This table collects calculated band gaps for 8 crystals of three elements. The calculations were carried out in VASP with r2SCAN0. Prior to the calculations reported here, each structure was relaxed with r2SCAN+rVV10. The mean atomic mass is fixed by the formula, so it is not one of the calculated results.

| crystal | structure | mean atomic mass (u) | band gap (eV) |
|---|---|---|---|
| ScFeO3 | P4mm | 30 | 5.2 |
| LaFeO3 | P4mm | 49 | 5.0 |
| Mo4TeS7 | R3m | 61 | 2.2 |
| BiFeO3 | P4mm | 63 | 4.3 |
| GeSnSe2 | P2_1/m | 87 | 1.7 |
| GeSnSe2 | P2_1/c | 87 | 2.1 |
| W4TeS7 | R3m | 91 | 2.4 |
| SnSb2Te4 | C2/m | 125 | 1.3 |

In most cases a higher mean atomic mass goes with a smaller band gap. W4TeS7 goes against this. Its mean atomic mass is higher than that of GeSnSe2 (P2_1/m) (91 u against 87 u), yet its band gap is larger (2.4 eV against 1.7 eV).